### Calculated volume per atom, density and formation energy of crystals of two elements

The table holds calculated volume per atom, density and formation energy of 8 crystals of two elements. Method: PET-OMat-S. Program: UPET. No calculation is needed for the mean atomic mass. The formula gives it.

| crystal | volume per atom (Å³) | density (g/cm³) | formation energy (eV/atom) | mean atomic mass (u) |
|---|---|---|---|---|
| NaAs (P4/mmm) | 20.548 | 3.956 | -0.236 | 48.96 |
| Si5Sn3 (R3m) | 25.910 | 3.978 | 0.162 | 62.07 |
| SiSn (Pnnm) | 27.773 | 4.388 | 0.118 | 73.40 |
| GeTe (rock salt) | 27.013 | 6.154 | -0.080 | 100.11 |
| AlAg3 (Cu3Au type) | 17.136 | 8.493 | -0.065 | 87.65 |
| CoGe (CsCl type) | 12.534 | 8.715 | -0.025 | 65.78 |
| Cu3Pd7 (C2) | 14.419 | 10.774 | -0.054 | 93.56 |
| AgPd (Pmmn) | 16.475 | 10.799 | -0.053 | 107.15 |

The volume per atom is largest for SiSn (27.773 Å³) and smallest for CoGe (12.534 Å³). Sorted by volume per atom, the crystals show a mostly falling density. A crystal with a larger volume per atom usually has a lower density.

Compare SiSn and NaAs. For SiSn, the volume per atom is 27.773 Å³, for NaAs it is 20.548 Å³. So the volume per atom of SiSn is larger. But the density of SiSn, 4.388 g/cm³, is higher than that of NaAs, 3.956 g/cm³. The atoms of SiSn take up more room than those of NaAs. Yet SiSn is denser. The reason is mass. The mean atomic mass is 73.40 u for SiSn and 48.96 u for NaAs. Density equals mean atomic mass divided by volume per atom. A further exception follows. AgPd has a larger volume per atom than CoGe (16.475 Å³ against 12.534 Å³). Its density is higher (10.799 g/cm³ against 8.715 g/cm³). AgPd is denser than CoGe although its volume per atom is larger. Its atoms are heavier on average (107.15 u against 65.78 u). That is the whole reason, since density is mean atomic mass over volume per atom.